## Data set on crystals of four elements: transverse speed of sound, elastic constant C12 and elastic constant C13

In the table, 12 crystals of four elements are listed together with their transverse speed of sound, elastic constant C12 and elastic constant C13, obtained from SevenNet-0 calculations performed in SevenNet.

```json
[
  {"crystal": "Al3InSb2P2 (R3m)", "transverse speed of sound (km/s)": 2.304, "C12 (GPa)": 41.6, "C13 (GPa)": 33.64},
  {"crystal": "MgCd3Te2Se2 (P3m1)", "transverse speed of sound (km/s)": 1.482, "C12 (GPa)": 31.5, "C13 (GPa)": 29.08},
  {"crystal": "CaHgSO (P6_3mc)", "transverse speed of sound (km/s)": 2.192, "C12 (GPa)": 50.8, "C13 (GPa)": 46.68},
  {"crystal": "Ba2Hf2SO5 (I4/mmm)", "transverse speed of sound (km/s)": 3.270, "C12 (GPa)": 77.9, "C13 (GPa)": 73.83},
  {"crystal": "Al5SbP2N2 (R3m)", "transverse speed of sound (km/s)": 2.722, "C12 (GPa)": 52.9, "C13 (GPa)": 64.84},
  {"crystal": "Ba2CoNiO5 (P4/mmm)", "transverse speed of sound (km/s)": 2.484, "C12 (GPa)": 41.1, "C13 (GPa)": 88.98},
  {"crystal": "Hf3Fe3Ge2Pb (P-62m)", "transverse speed of sound (km/s)": 1.820, "C12 (GPa)": 74.2, "C13 (GPa)": 85.64},
  {"crystal": "AlInB2N4 (P3m1)", "transverse speed of sound (km/s)": 2.789, "C12 (GPa)": 169.9, "C13 (GPa)": 101.74},
  {"crystal": "ScAlIn2O6 (R3)", "transverse speed of sound (km/s)": 3.518, "C12 (GPa)": 141.6, "C13 (GPa)": 103.65},
  {"crystal": "MgZnGe2O6 (R3)", "transverse speed of sound (km/s)": 3.501, "C12 (GPa)": 140.4, "C13 (GPa)": 85.10},
  {"crystal": "Mg2Zn5CdO8 (R3m)", "transverse speed of sound (km/s)": 2.644, "C12 (GPa)": 89.5, "C13 (GPa)": 80.55},
  {"crystal": "ZrNbV2N4 (P4/mmm)", "transverse speed of sound (km/s)": 2.818, "C12 (GPa)": 347.3, "C13 (GPa)": 212.41}
]
```

When the crystals are compared in pairs, the one with the higher elastic constant C12 usually also has the higher transverse speed of sound. A counterexample is Hf3Fe3Ge2Pb, whose elastic constant C12 (74.2 GPa) is higher than that of Ba2CoNiO5 (41.1 GPa) but whose transverse speed of sound (1.820 km/s) is lower than the value for Ba2CoNiO5 (2.484 km/s). For AlInB2N4 and Ba2Hf2SO5, the tendency is not followed either. AlInB2N4 is found to have the higher elastic constant C12 of the two (169.9 GPa and 77.9 GPa, respectively), whereas the transverse speed of sound calculated for AlInB2N4 (2.789 km/s) is lower than that calculated for Ba2Hf2SO5 (3.270 km/s).